Ionisation energy, electron affinity and minimum direct gap across films that contain oxygen

Ionisation energy, electron affinity and minimum direct gap, calculated with TASK in VASP, for 16 films that contain oxygen. Values are below. Relaxation was done separately, with HSE06.

| crystal | crystal structure | film | ionisation energy (eV) | electron affinity (eV) | minimum direct gap (eV) |
|---|---|---|---|---|---|
| ScVO4(001) | I4_1/a | 13.2 Å | 8.17 | 4.93 | 3.2 |
| TiO2(101) | I4_1/amd | 14.0 Å | 7.75 | 4.43 | 3.8 |
| ZnMoO4(001) | P2/c | 7.3 Å | 7.73 | 4.66 | 3.2 |
| GaSiO3(11-20) | P-31m | 7.0 Å | 7.62 | 2.74 | 4.9 |
| SnO2(101) | rutile | 8.0 Å | 7.32 | 5.39 | 1.9 |
| ZrGeO4(101) | I4_1/a | 4.4 Å | 7.22 | 2.52 | 4.8 |
| ScTaO4(110) | P2/c | 3.7 Å | 7.11 | 2.18 | 5.0 |
| SrGeTeO6(11-20) | P312 | 10.2 Å | 7.07 | 3.88 | 3.2 |
| HfO2(101) | P4_2/nmc | 14.6 Å | 6.89 | 1.33 | 5.7 |
| GaHO2(010) | Pnma | 7.4 Å | 6.82 | 2.42 | 4.4 |
| NbAlO4(010) | P2_12_12 | 4.9 Å | 6.70 | 2.94 | 3.8 |
| In2O3(11-20) | R-3c | 11.0 Å | 6.64 | 4.77 | 1.9 |
| MgGeO3(10-11) | R-3 | 4.1 Å | 5.31 | 0.51 | 5.1 |
| Sr2SnO4(110) | Cmce | 13.0 Å | 5.27 | 1.20 | 4.1 |
| Sr3Al2O6(101) | I4/mmm | 3.7 Å | 4.75 | 0.33 | 4.7 |
| MgNiO3(0001) | R-3 | 4.5 Å | 4.02 | 2.22 | 1.9 |

Where the electron affinity is larger, the ionisation energy is mostly higher as well. In2O3(11-20) is an exception with respect to ZrGeO4(101). Its electron affinity is larger (4.77 eV against 2.52 eV), but its ionisation energy is lower (6.64 eV against 7.22 eV).